# Crystals that contain aluminium: Debye temperature, band gap and shear modulus

For 11 crystals that contain aluminium, Debye temperature, band gap and shear modulus were calculated with PBEsol in Quantum ESPRESSO, and the table gives the results.

| crystal | structure | elastic Debye temperature (K) | band gap (eV) | shear modulus (GPa) |
|---|---|---|---|---|
| TiAl3Ru4 | Im-3m | 505.81 | 0.0 | 108.0 |
| Sc3Al3Ga2Pt | P-62m | 467.80 | 0.0 | 79.3 |
| Al2NiCu | P4/mmm | 486.41 | 0.0 | 67.8 |
| Al2InNi3 | P-3m1 | 407.87 | 0.0 | 60.8 |
| LaAl3Pd2 | P6/mmm | 374.63 | 0.0 | 58.0 |
| LiMgAlF6 | P312 | 632.17 | 7.6 | 54.2 |
| YAlO3 | P3m1 | 416.13 | 2.8 | 37.0 |
| Al3SbAs2 | Imm2 | 341.73 | 1.0 | 35.5 |
| ZnAlCo | half-Heusler | 339.23 | 0.0 | 35.2 |
| AlInAs2 | Pmn2_1 | 295.46 | 0.6 | 32.7 |
| AlIn4As5 | I-4m2 | 256.37 | 0.0 | 28.4 |

- TiAl3Ru4 has the highest shear modulus in the table, 108.0 GPa. The lowest belongs to AlIn4As5, with 28.4 GPa.
- Shear modulus and Debye temperature tend to rise together in this table.
- An exception is Sc3Al3Ga2Pt. Its shear modulus, 79.3 GPa, is higher than that of LiMgAlF6, 54.2 GPa, but its Debye temperature, 467.80 K, is lower than the 632.17 K of LiMgAlF6.